## Elastic constant C11 and bulk modulus computed for a set of crystals of space group P4/mmm

Below are calculated elastic constant C11 and bulk modulus for 8 crystals of space group P4/mmm. The method throughout is PET-OMAD-S, and the code is UPET.

| crystal | C11 (GPa) | bulk modulus (GPa) |
|---|---|---|
| SrLi4Se2Br2 | 43.31 | 25.4 |
| Ca2AsH | 97.50 | 47.5 |
| Sc2AlGa | 164.17 | 77.5 |
| Li2Mg3As2S | 85.19 | 54.2 |
| HgSnSe2 | 87.78 | 63.5 |
| Ba2VInO6 | 253.79 | 139.1 |
| Zr3Pd5 | 173.82 | 148.8 |
| Ca2CdSnS4 | 136.73 | 62.6 |

No crystal in the table has an elastic constant C11 above that of Ba2VInO6 (253.79 GPa) or below that of SrLi4Se2Br2 (43.31 GPa). If you sort by elastic constant C11, you will see the bulk modulus climb along with it for most of the crystals, though not for every one. An exception to watch for is Ca2AsH. Its elastic constant C11 of 97.50 GPa is above the 85.19 GPa of Li2Mg3As2S, and still its bulk modulus (47.5 GPa) is lower than that of Li2Mg3As2S (54.2 GPa).